Here are 11 selenium-doped crystals that contain arsenic with their density of states near the Fermi level and substitution energy. Every value comes from a PBEsol calculation run in VASP.

```json
[
  {"crystal": "In7Sb2As5", "crystal structure": "C2/m", "defect": "Se-doped, cell of 28 atoms", "DOS within 0.4 eV of the Fermi level (states/eV per atom)": 0.47, "substitution energy (eV)": -1.217},
  {"crystal": "CdGeAsP", "crystal structure": "R3m", "defect": "Se-doped, cell of 28 atoms", "DOS within 0.4 eV of the Fermi level (states/eV per atom)": 0.35, "substitution energy (eV)": -0.928},
  {"crystal": "Ag3As", "crystal structure": "P6_3cm", "defect": "Se-doped, cell of 24 atoms", "DOS within 0.4 eV of the Fermi level (states/eV per atom)": 0.26, "substitution energy (eV)": -0.006},
  {"crystal": "SiAs2", "crystal structure": "Pa-3", "defect": "Se-doped, cell of 24 atoms", "DOS within 0.4 eV of the Fermi level (states/eV per atom)": 0.21, "substitution energy (eV)": -0.126},
  {"crystal": "Y2AsBr3", "crystal structure": "P4/mmm", "defect": "Se-doped, cell of 24 atoms", "DOS within 0.4 eV of the Fermi level (states/eV per atom)": 0.18, "substitution energy (eV)": -1.788},
  {"crystal": "In2SbAs", "crystal structure": "R3m", "defect": "Se-doped, cell of 28 atoms", "DOS within 0.4 eV of the Fermi level (states/eV per atom)": 0.15, "substitution energy (eV)": -0.510},
  {"crystal": "GaIn2AsN2", "crystal structure": "Imm2", "defect": "Se-doped, cell of 30 atoms", "DOS within 0.4 eV of the Fermi level (states/eV per atom)": 0.13, "substitution energy (eV)": -0.909},
  {"crystal": "Ga3Sb2As", "crystal structure": "P3m1", "defect": "Se-doped, cell of 24 atoms", "DOS within 0.4 eV of the Fermi level (states/eV per atom)": 0.13, "substitution energy (eV)": -0.181},
  {"crystal": "In3AsPN", "crystal structure": "P3m1", "defect": "Se-doped, cell of 24 atoms", "DOS within 0.4 eV of the Fermi level (states/eV per atom)": 0.12, "substitution energy (eV)": -0.556},
  {"crystal": "RbCd4As3", "crystal structure": "R-3m", "defect": "Se-doped, cell of 32 atoms", "DOS within 0.4 eV of the Fermi level (states/eV per atom)": 0.11, "substitution energy (eV)": -0.345},
  {"crystal": "Mg2AsH", "crystal structure": "P4/mmm", "defect": "Se-doped, cell of 32 atoms", "DOS within 0.4 eV of the Fermi level (states/eV per atom)": 0.07, "substitution energy (eV)": -0.890}
]
```

No crystal in the table exceeds the substitution energy of Se-doped Ag3As, at -0.006 eV, and none falls below that of Se-doped Y2AsBr3, at -1.788 eV. There is no clear trend linking density of states near the Fermi level and substitution energy among these crystals.

For these defects, which are neutral, the energies are given for atoms exchanged with the pure elements.